### Calculated band gaps for crystals that contain indium

For 11 crystals that contain indium, we calculated the band gaps with rSCAN in VASP, and the results are listed in the table. Before these calculations, the structures had been relaxed with r2SCAN, which is not the method used for the values here. Do not confuse the mean atomic mass with the calculated values. It is taken from the formula.

| crystal | band gap (eV) | mean atomic mass (u) |
|---|---|---|
| GaIn4Sb4N (Cm) | 0.0 | 103 |
| In4Ag5Sn (Cm) | 0.0 | 112 |
| In7Sb3P4 (R3m) | 0.0 | 92 |
| Nb3In (Pm-3n) | 0.0 | 98 |
| AlGaIn2S4 (I-42m) | 0.2 | 57 |
| InSe (I4/mcm) | 0.2 | 97 |
| In4BP5 (Cm) | 0.5 | 62 |
| AlGaInAs3 (P3m1) | 0.6 | 73 |
| AlGa2InSbAs3 (Cm) | 0.7 | 78 |
| AlIn2P3 (P3m1) | 1.7 | 58 |
| In2O3 (R-3c) | 1.8 | 56 |

Compare mean atomic mass and band gap and you find that the higher the mean atomic mass, the smaller the band gap, in most but not all cases. A counterexample is AlGa2InSbAs3, which has a higher mean atomic mass than AlGaIn2S4 (78 u against 57 u) and still a band gap that is larger (0.7 eV against 0.2 eV). A similar mean atomic mass does not mean a similar band gap. For AlGaIn2S4 the values are 57 u and 0.2 eV, for In2O3 they are 56 u and 1.8 eV.